For 11 crystals of space group R-3m I calculated the basal-plane thermal expansion coefficient at 300 K, band gap and density of states near the Fermi level with PBEsol, using VASP, and collected the results below.

```
crystal  basal-plane thermal expansion coefficient at 300 K (×10⁻⁶/K)  band gap (eV)  DOS within 0.2 eV of the Fermi level (states/eV per atom)
Rh                                                               7.60          0.000                                                        1.5
Ir                                                               6.07          0.000                                                        1.1
Li                                                              32.43          0.000                                                        0.5
As                                                               5.99          0.000                                                        0.4
CuPt                                                             7.75          0.000                                                        0.4
Al2AsP                                                          15.59          0.000                                                        0.3
ZrHfN2                                                           6.24          0.000                                                        0.3
Zr2CO                                                            6.99          0.000                                                        0.3
Al2PN                                                           19.31          0.000                                                        0.2
Li3Ga2                                                          25.42          0.000                                                        0.2
TiSiN2                                                           6.78          0.000                                                        0.2
```

Of all the crystals here, As has the smallest basal-plane thermal expansion coefficient at 300 K, 5.99 ×10⁻⁶/K, and Li the largest, 32.43 ×10⁻⁶/K. There is no clear trend linking basal-plane thermal expansion coefficient at 300 K to density of states near the Fermi level among these crystals.